This table collects calculated effective hole mass and minimum direct gap for 11 crystals that contain aluminium, obtained with LDA (VWN) in FLEUR MaX-R8.1. The crystal structures had been relaxed with PBE before these calculations. The column for mean atomic mass follows from the formula of each crystal and does not depend on the calculations.

```
crystal     structure  hole mass (mₑ)  mean atomic mass (u)  minimum direct gap (eV)
AlSb      zinc blende             0.2                  74.4                      1.1
AlGa2As3         Imm2             0.1                  65.2                      0.5
Al4SbAs3        P-43m             0.2                  56.8                      0.6
AlInP2          P-4m2             0.2                  50.9                      1.4
YAlInN3          P3m1             0.7                  45.5                      1.9
Al3As2P         I-4m2             0.3                  43.6                      1.7
GaAlP2          P-4m2             0.3                  39.7                      1.6
YAlGaN3          P3m1             0.6                  37.9                      1.5
YAlN2          P4/mmm             0.2                  36.0                      0.3
Sc5Al3N8           Pm             0.4                  26.1                      0.4
LiAlO2           R-3m             1.8                  16.5                      6.2
```

LiAlO2 has the largest minimum direct gap in the table, 6.2 eV, and YAlN2 has the smallest, 0.3 eV. As a tendency, the effective hole mass increases with the minimum direct gap, so crystals with a larger minimum direct gap mostly show a larger effective hole mass. Compared with Sc5Al3N8, AlInP2 has a larger minimum direct gap (1.4 eV against 0.4 eV) but a smaller effective hole mass (0.2 mₑ against 0.4 mₑ), which runs against the trend. The comparison of AlGa2As3 and YAlN2 gives one more exception. For AlGa2As3, the minimum direct gap is 0.5 eV and the effective hole mass is 0.1 mₑ, while for YAlN2 they are 0.3 eV and 0.2 mₑ, so here the larger minimum direct gap comes with an effective hole mass that is smaller.